Calculated surface energy and mean nearest-neighbour distance for films with (100) faces that contain nitrogen

This table holds calculated surface energy and mean nearest-neighbour distance for 9 films with (100) faces that contain nitrogen. The calculations used PET-MAD-S 1.6 and were run in UPET 0.3.1.

| crystal | crystal structure | film | surface energy (J/m²) | mean nearest-neighbour distance (Å) |
|---|---|---|---|---|
| CsLaCdN2(100) | Cmc2_1 | 7.4 Å | 0.77 | 2.38 |
| Hf3C2N(100) | C2/m | 20.5 Å | 1.66 | 2.26 |
| AlGa2As2N(100) | I-4m2 | 5.6 Å | 0.78 | 2.19 |
| Ti2N(100) | I4_1/amd | 4.1 Å | 2.07 | 2.03 |
| Ga2InN3(100) | Cmc2_1 | 9.9 Å | 1.77 | 1.93 |
| CaPdBN(100) | P4/nmm | 13.1 Å | 1.32 | 1.84 |
| NaLiAsPN4(100) | I-4 | 12.4 Å | 1.89 | 1.79 |
| MgSiN2(100) | Pna2_1 | 13.3 Å | 2.05 | 1.79 |
| AlB2PN2(100) | Imm2 | 3.8 Å | 2.39 | 1.52 |

Crystals with a larger mean nearest-neighbour distance mostly have a lower surface energy. Against this trend, Ti2N(100) has a surface energy of 2.07 J/m², which is higher than the 1.32 J/m² of CaPdBN(100), although its mean nearest-neighbour distance of 2.03 Å is larger than the 1.84 Å of CaPdBN(100). At the top of the mean nearest-neighbour distance range is CsLaCdN2(100) with 2.38 Å, and at the bottom is AlB2PN2(100) with 1.52 Å.